Silicon interstitials: density of states near the Fermi level, defect formation energy and maximum shift of a host atom

For 12 silicon interstitials, the density of states near the Fermi level, defect formation energy and maximum shift of a host atom were calculated with r2SCAN. The calculations were done in the unnamed plane-wave code. The table shows the results.

\begin{tabular}{lrrrrr}
\hline
crystal & crystal structure & defect & DOS within 0.4 eV of the Fermi level (states/eV per atom) & defect formation energy (eV) & max. shift of a host atom (Å) \\
\hline
Ni2Si & antifluorite & Si interstitial, cell of 25 atoms & 0.566 & 1.12 & 0.04 \\
BaSc4Si3 & P4/mmm & Si interstitial, cell of 33 atoms & 0.549 & -1.13 & 0.10 \\
Zr2HfTiSi4 & Pm & Si interstitial, cell of 33 atoms & 0.334 & 4.08 & 0.43 \\
ThPt2Si2 & P4/nmm & Si interstitial, cell of 31 atoms & 0.322 & 3.45 & 0.90 \\
BaSi2 & CdI2 type & Si interstitial, cell of 55 atoms & 0.321 & 2.88 & 0.69 \\
Pt2SiGe & Pm & Si interstitial, cell of 33 atoms & 0.294 & 3.69 & 1.57 \\
SrAg2Si2 & I4/mmm & Si interstitial, cell of 26 atoms & 0.235 & 2.86 & 2.16 \\
CaSi2 & R-3m & Si interstitial, cell of 25 atoms & 0.216 & 2.55 & 1.35 \\
Co4NiSi10 & C2/m & Si interstitial, cell of 46 atoms & 0.204 & 2.82 & 2.06 \\
SnGeSiC & Pm & Si interstitial, cell of 25 atoms & 0.203 & 4.41 & 0.50 \\
Co2NiSi6 & I4/mmm & Si interstitial, cell of 46 atoms & 0.177 & 3.01 & 1.97 \\
SiGe2Sn & Pm & Si interstitial, cell of 25 atoms & 0.124 & 3.21 & 2.12 \\
\hline
\end{tabular}

Crystals with a higher density of states near the Fermi level tend to have a smaller maximum shift of a host atom. This is a general trend and not a strict rule. Comparing the Si interstitial in Pt2SiGe and the Si interstitial in SnGeSiC shows an exception. The density of states near the Fermi level is higher for the Si interstitial in Pt2SiGe (0.294 states/eV per atom) than for the Si interstitial in SnGeSiC (0.203 states/eV per atom). The maximum shift of a host atom, however, is larger for the Si interstitial in Pt2SiGe (1.57 Å) than for the Si interstitial in SnGeSiC (0.50 Å). Compare the Si interstitial in Co4NiSi10 and the Si interstitial in SnGeSiC. Their density of states near the Fermi level is almost the same, 0.204 states/eV per atom and 0.203 states/eV per atom. Their maximum shift of a host atom is not, with 2.06 Å for the Si interstitial in Co4NiSi10 and 0.50 Å for the Si interstitial in SnGeSiC. Every defect in this list is neutral. Atoms are exchanged with the pure elements to form it, and the energies are given on that basis.